For 19 crystals of the Cu3Au type, the table gives the lattice parameter a and Poisson's ratio as calculated with PET-OMAD-S using UPET 0.3.1.

| crystal | a (Å) | Poisson's ratio |
|---|---|---|
| NiCu3 | 3.53 | 0.344 |
| Ni3Sn | 3.68 | 0.293 |
| Cu3As | 3.70 | 0.375 |
| Ni3Pb | 3.75 | 0.333 |
| RhRu3 | 3.77 | 0.224 |
| InCu3 | 3.79 | 0.348 |
| LiPt3 | 3.82 | 0.289 |
| AgRh3 | 3.84 | 0.313 |
| Li3As | 3.89 | 0.370 |
| HfIr3 | 3.92 | 0.266 |
| Ag3Rh | 3.98 | 0.388 |
| Li3Ag | 4.03 | 0.311 |
| YPd3 | 4.06 | 0.316 |
| LuGa3 | 4.15 | 0.296 |
| Mg3Sb | 4.48 | 0.399 |
| SrPb3 | 4.94 | 0.311 |
| LiLa3 | 4.98 | 0.319 |
| SrLa3 | 5.31 | 0.343 |
| SrCa3 | 5.57 | 0.287 |

At 0.399, the Poisson's ratio of Mg3Sb is the highest in the table. That of RhRu3, at 0.224, is the lowest. The Poisson's ratio does not follow the lattice parameter a in any clear way here.